For 10 crystals that contain nitrogen I calculated the minimum direct gaps with PBE0, using Quantum ESPRESSO. The results are in the table. Before these runs, the structures had already been relaxed with PBEsol. I took the mean atomic mass directly from the formula, as it did not come out of the calculations.

```
crystal           mean atomic mass (u)  minimum direct gap (eV)
Li3N (P6/mmm)                        9                    2.891
Ca2HN (P-3m1)                       24                    3.459
LiNO2 (Imm2)                        13                    4.915
Al6PN5 (P31m)                       22                    5.096
NaNO2 (Imm2)                        17                    5.319
KNO2 (Imm2)                         21                    5.325
B6PN5 (P31m)                        14                    5.487
Si3N4 (P6_3/m)                      20                    6.769
BN (wurtzite)                       12                   10.697
BN (zinc blende)                    12                   11.291
```

The minimum direct gap ranged from 2.891 eV for Li3N up to 11.291 eV for BN (zinc blende). Plotting the minimum direct gap against the mean atomic mass for these crystals gave no clear pattern.

With only one element replaced by the next one down its group, the minimum direct gap went up each time (LiNO2 4.915 eV, NaNO2 5.319 eV, KNO2 5.325 eV). For the 3 crystals that contain boron, the minimum direct gap averaged 9.158 eV, compared with 4.825 eV for the remaining ones.